**Calculated work function and surface energy of films with (110) faces that contain copper**

The table lists work function and surface energy for 14 films with (110) faces that contain copper. All values were calculated with PBEsol in SIESTA 5.4.2.

| crystal | crystal structure | film | work function (eV) | surface energy (J/m²) |
|---|---|---|---|---|
| LaInCu2(110) | Heusler | 9.6 Å | 2.6 | 1.32 |
| Zr2Cu(110) | C2/m | 12.0 Å | 3.0 | 2.05 |
| Zn3Ni2Cu(110) | P4/mmm | 3.8 Å | 3.9 | 2.22 |
| TiNbCu2(110) | P4mm | 4.4 Å | 3.9 | 2.29 |
| Ti2CuRu(110) | P4/mmm | 8.6 Å | 4.0 | 2.36 |
| AlCoCu(110) | half-Heusler | 3.9 Å | 4.1 | 1.60 |
| Al4CuW(110) | Cmme | 4.5 Å | 4.1 | 1.65 |
| Cu(110) | fcc | 7.6 Å | 4.3 | 2.39 |
| AlCu(110) | P4/mmm | 6.0 Å | 4.4 | 1.44 |
| Ga2Cu(110) | antifluorite | 6.1 Å | 4.4 | 1.20 |
| Al2NiCu(110) | P4/mmm | 10.2 Å | 4.5 | 1.68 |
| AlNiCu2(110) | F-43m | 6.0 Å | 4.8 | 2.06 |
| NiCu(110) | P4/nmm | 3.5 Å | 4.8 | 2.58 |
| CoNiCu2(110) | Pmmm | 4.1 Å | 4.9 | 2.32 |

No clear link between the work function and the surface energy appears here. 5 crystals contain nickel. Their mean work function is 4.6 eV. For the others it is 3.9 eV. CoNiCu2(110) has the largest work function in the table, 4.9 eV. The smallest work function belongs to LaInCu2(110), with 2.6 eV.